For 10 crystals of space group R-3m, I calculated the band gap, formation energy and mean nearest-neighbour distance with r2SCAN, using VASP 6.6.1. The values are collected below. The mean atomic mass requires no calculation beyond the formula itself.

| crystal | band gap (eV) | formation energy (eV/atom) | mean atomic mass (u) | mean nearest-neighbour distance (Å) |
|---|---|---|---|---|
| Ba3Mn2O8 | 1.632 | −2.5860 | 50.0 | 1.915 |
| Ta2WB6 | 0.000 | −0.4515 | 67.8 | 1.957 |
| Y4HfTi3O14 | 3.442 | −3.7628 | 41.0 | 2.031 |
| Sc3AlN4 | 0.617 | −1.9709 | 27.2 | 2.188 |
| Li4ZnP2 | 1.109 | −0.6805 | 22.2 | 2.394 |
| CsMgCl3 | 5.850 | −2.2635 | 52.7 | 2.725 |
| Ti2Al3 | 0.000 | −0.1125 | 35.3 | 2.796 |
| Mg2TeSe | 1.023 | −1.1868 | 63.8 | 2.825 |
| Cd2TeSe | 0.000 | −0.4978 | 107.8 | 2.915 |
| Pb5Te3Se2 | 0.849 | −0.5723 | 157.7 | 3.180 |

Crystals with a larger band gap tend to have a lower formation energy, although the trend is not strict. Compare Li4ZnP2 with Sc3AlN4. The band gap is 1.109 eV for Li4ZnP2 and 0.617 eV for Sc3AlN4, so it is larger for Li4ZnP2, yet the formation energy of Li4ZnP2, −0.6805 eV/atom, is higher than the −1.9709 eV/atom of Sc3AlN4.